## Computed volume per atom and band gap for a set of crystals of space group R3

The table lists the volume per atom and band gap of 16 crystals of space group R3, calculated with PBE in VASP 6.6.1.

| crystal | volume per atom (Å³) | band gap (eV) |
|---|---|---|
| BaHfAl2O6 | 11.56 | 4.3 |
| NaTa2HO6 | 12.90 | 3.7 |
| HfZn2SnO6 | 11.82 | 2.5 |
| CaCdSn2O6 | 13.76 | 1.8 |
| GaIn3S6 | 21.82 | 0.2 |
| Zn2GePbO6 | 11.44 | 0.2 |
| Ti2RuBiO6 | 11.75 | 0.0 |
| FeRe3Si4 | 13.24 | 0.0 |
| Pd4Se7S | 20.18 | 0.0 |
| Ag2WSnS6 | 21.23 | 0.0 |
| FeNi2TeO6 | 10.99 | 0.0 |
| MnCdSn2O6 | 12.99 | 0.0 |
| Ga4Ni3Pt | 13.50 | 0.0 |
| TiFe3O6 | 10.39 | 0.0 |
| Be4CdAu3 | 13.51 | 0.0 |
| Ge7Sn | 23.20 | 0.0 |

No clear link between band gap and volume per atom appears here. The 3 crystals that contain sulfur have a mean volume per atom of 21.08 Å³, the others one of 13.16 Å³. The largest volume per atom in the table belongs to Ge7Sn (23.20 Å³), the smallest to TiFe3O6 (10.39 Å³).